## Crystals that contain germanium: calculated elastic constant C44, elastic constant C12 and shear modulus

The values in the table below are the elastic constant C44, elastic constant C12 and shear modulus of 13 crystals that contain germanium, calculated with PET-OMat-S using UPET 0.3.1.

```
crystal,structure,C44 (GPa),C12 (GPa),shear modulus (GPa)
Nb4GeC3,P6_3/mmc,161.8,129.5,136.3
TiSi4GeN8,I-4,152.3,184.0,113.3
Mo6Si2Ge,P-62m,101.2,217.6,64.6
ZrAgGe2,P4/nmm,57.3,92.8,48.6
LiFe3Co3SiGe3,R3m,55.9,109.9,74.5
Li2ZnGe,F-43m,53.1,38.7,33.9
MoGe3,Pm-3n,49.5,64.6,60.5
Si3Ge2PbC2,P3m1,48.9,57.0,51.4
Ba2Pd4Ge3P,P4mm,43.8,36.6,34.5
YScGe,I4/mmm,41.4,41.1,43.9
SiGeS4,I-4,23.3,-0.8,16.1
HfGe5Pb4,I-4,14.4,33.3,11.2
GePb2,P-3m1,12.1,22.0,11.3
```

Of all the crystals in the table, Nb4GeC3 has the highest shear modulus, at 136.3 GPa, while HfGe5Pb4 has the lowest, at 11.2 GPa. The elastic constant C12 and the shear modulus broadly go together here, so that a higher elastic constant C12 usually comes with a higher shear modulus. Mo6Si2Ge and Nb4GeC3 go against the trend. With an elastic constant C12 of 217.6 GPa, Mo6Si2Ge lies above Nb4GeC3 at 129.5 GPa, while its shear modulus is lower, at 64.6 GPa against 136.3 GPa.